Computed elastic constant C44 and minimum optical phonon frequency across crystals of three elements

The table lists the elastic constant C44 and minimum optical phonon frequency of 14 crystals of three elements, calculated with PBEsol in GPAW 26.7.0.

| crystal | C44 (GPa) | min. optical phonon at Γ (cm⁻¹) |
|---|---|---|
| NbCoPb (half-Heusler) | 53.32 | 182.7 |
| HfPdGe (half-Heusler) | 79.47 | 173.0 |
| TaBeSi (P6_3/mmc) | 137.03 | 113.2 |
| Ta2Al3Ni (P6_3/mmc) | 122.11 | 112.7 |
| LiCdBi (half-Heusler) | 22.66 | 112.3 |
| NiRu2Mo (P-6m2) | 113.37 | 108.4 |
| Al4Sb3As (P-43m) | 39.70 | 64.9 |
| In2AsP (P-4m2) | 38.95 | 55.8 |
| In2AsP (I-42d) | 39.89 | 55.0 |
| Cs2SnCl6 (Fm-3m) | 7.75 | 46.8 |
| SiGe4Sn (P3m1) | 37.18 | 44.8 |
| Lu2YF9 (P-3m1) | 23.07 | 32.1 |
| Rb4HCl3 (P4/mmm) | 5.34 | 27.7 |
| HfSnTe4 (I-4) | 9.41 | 26.4 |

Crystals with a higher minimum optical phonon frequency tend to have a higher elastic constant C44 as well. The tendency does not hold for LiCdBi and In2AsP (I-42d). Although LiCdBi has a higher minimum optical phonon frequency, 112.3 cm⁻¹ compared with 55.0 cm⁻¹, its elastic constant C44 of 22.66 GPa is lower than the 39.89 GPa of In2AsP (I-42d).